Computed mean nearest-neighbour distance, effective electron mass, formation energy and density across crystals that contain nitrogen

Here we collect 10 crystals that contain nitrogen and their mean nearest-neighbour distance, effective electron mass, formation energy and density. Every value was calculated with r2SCAN, using VASP.

\begin{tabular}{lrrrrr}
\hline
crystal & structure & mean nearest-neighbour distance (Å) & electron mass (mₑ) & formation energy (eV/atom) & density (g/cm³) \\
\hline
Hf3Ti3N4O6 & Cm & 1.9766 & 1.14 & -2.85 & 6.8 \\
Y6ScAlN8 & R-3m & 2.3634 & 0.26 & -1.87 & 5.5 \\
Sc4InN5 & C2/m & 2.2325 & 0.42 & -1.74 & 5.2 \\
Y2ScInN4 & I-4m2 & 2.3259 & 0.35 & -1.50 & 6.1 \\
YAlN2 & P4/mmm & 2.2821 & 0.13 & -1.24 & 4.9 \\
Mg2SiGeN4 & Pc & 1.8384 & 0.31 & -1.10 & 3.8 \\
Al2Ga3InN6 & Pm & 1.9228 & 0.20 & -0.86 & 5.5 \\
GaInBN3 & Imm2 & 1.8417 & 0.20 & -0.26 & 6.2 \\
Mg3Zn3In4N8 & C2 & 2.0470 & 0.06 & -0.17 & 5.7 \\
ZnSnN2 & Pna2\_1 & 2.0510 & 0.07 & -0.12 & 6.5 \\
\hline
\end{tabular}

Hf3Ti3N4O6 comes out with the highest density, at 6.8 g/cm³, while Mg2SiGeN4 has the lowest density, at 3.8 g/cm³. Sorting by formation energy does not bring the density into any recognisable order.